## Effective electron mass, Young's modulus and Poisson's ratio across crystals that contain oxygen

VASP calculations at the PBEsol level gave the effective electron mass, Young's modulus and Poisson's ratio of the 16 crystals that contain oxygen listed here.

```
crystal	structure	electron mass (mₑ)	Young's modulus (GPa)	Poisson's ratio
ScSbO4	I4_1/amd	0.363	99.0	0.39
CdCO3	R-3c	0.576	94.5	0.35
ZnO	rock salt	0.181	185.0	0.34
Lu2InSbO6	R3	1.489	134.7	0.33
TaSbO5	Cmcm	0.446	206.0	0.33
ZrCdO3	R3c	0.409	177.9	0.33
Zr3HfO8	P-4m2	0.814	199.4	0.33
CaCdSi2O6	C2/c	0.416	104.6	0.32
SnO2	P4_2/mnm	0.177	230.7	0.30
RbHSO4	P2_1/c	0.515	18.8	0.30
LaClO	P4/nmm	0.701	99.0	0.29
GaSiO3	P-31m	0.385	191.6	0.29
Hf2SiGeO8	Cmm2	0.632	321.4	0.27
Na8SeO3	Pm-3m	0.281	52.5	0.27
Mg2SiSnO6	R3	0.370	243.6	0.26
SrCaO2	P-3m1	0.563	165.0	0.23
```

The highest Young's modulus belongs to Hf2SiGeO8, the lowest to RbHSO4. The Poisson's ratio does not follow the Young's modulus in any clear way here. Mean Young's modulus: 215.3 GPa for the 4 crystals that contain silicon, 138.5 GPa for the rest.